**Computed effective hole mass and band gap for crystals of space group R3 that contain oxygen**

The following 15 crystals of space group R3 that contain oxygen are shown with effective hole mass and band gap. The calculations used PBE and were run in SIESTA. The structures were not relaxed with the method used here. They were relaxed with PBEsol first. The mean atomic mass is not a calculated result. It follows from the formula.

| crystal | hole mass (mₑ) | mean atomic mass (u) | band gap (eV) |
|---|---|---|---|
| Al3GaO6 | 1.83 | 24.7 | 4.837 |
| KLiTaNbO6 | 1.83 | 41.6 | 2.643 |
| LiTi2BiO6 | 1.97 | 40.8 | 2.687 |
| LuAlGa2O6 | 1.99 | 43.7 | 3.147 |
| ScGaIn2O6 | 2.04 | 44.0 | 2.388 |
| ScAlGa2O6 | 2.07 | 30.7 | 3.692 |
| ScAl2InO6 | 2.09 | 31.0 | 3.521 |
| MgZnSn2O6 | 2.11 | 42.3 | 2.049 |
| Al3InO6 | 2.18 | 29.2 | 3.765 |
| Mg2SiGeO6 | 2.20 | 24.5 | 4.548 |
| In3AsO6 | 2.38 | 51.5 | 1.888 |
| NaLiNb2O6 | 2.55 | 31.2 | 3.063 |
| NaLiTa2O6 | 2.61 | 48.8 | 3.303 |
| Sc2FeBiO6 | 2.64 | 45.1 | 0.880 |
| Al4GaIn3O12 | 2.78 | 35.7 | 2.797 |

At 4.837 eV, the band gap of Al3GaO6 is the largest here. The band gap of Sc2FeBiO6, 0.880 eV, is the smallest. Where the band gap is larger, the mean atomic mass is mostly lower.

Compare NaLiTa2O6 and KLiTaNbO6. The band gap is larger for NaLiTa2O6 (3.303 eV) than for KLiTaNbO6 (2.643 eV). The mean atomic mass is higher for NaLiTa2O6 (48.8 u) than for KLiTaNbO6 (41.6 u). The table can be split by whether the crystals contain aluminium. The 6 that do have a mean band gap of 3.627 eV. The others have a mean of 2.605 eV.